Table of band gaps for crystals that contain germanium

I ran HSE06@PBE calculations in GPAW for 13 crystals that contain germanium. The table gives their band gaps. Before these calculations, the structures were relaxed with LDA. The mean atomic mass is not a result of the calculations. It follows from the formula.

```
crystal      structure  mean atomic mass (u)  band gap (eV)
Si3GeO8           C2/m                  23.7            6.2
Zn2SiGeN4         P2_1                  35.9            4.4
TaAlSiGeO8       I-4m2                  36.4            5.8
ZrGeO4           I-4m2                  38.0            4.9
ZrGeO4            Cmmm                  38.0            3.3
Ge3N4             P31c                  39.1            4.0
ZrGeO3            Amm2                  42.4            3.5
Ge5SnN8           R-3m                  42.4            2.8
RbKGe2O3          R-3m                  45.4            2.0
HfGeSn2O8          P-1                  51.4            3.9
Cs2GeCl6         Fm-3m                  61.2            3.3
Si2Ge3Sn          Imm2                  65.5            0.8
Zn4Si3GeSb8        P-4                  87.0            0.8
```

- Crystals with a higher mean atomic mass mostly have a smaller band gap. It is a tendency, not a strict rule.
- HfGeSn2O8 and ZrGeO4 (Cmmm) go against this. HfGeSn2O8 has the higher mean atomic mass, 51.4 u against 38.0 u. Yet its band gap is larger, 3.9 eV against 3.3 eV.
- Split the table by whether the crystals contain oxygen. The 7 that do average 4.2 eV in band gap, the others 2.7 eV.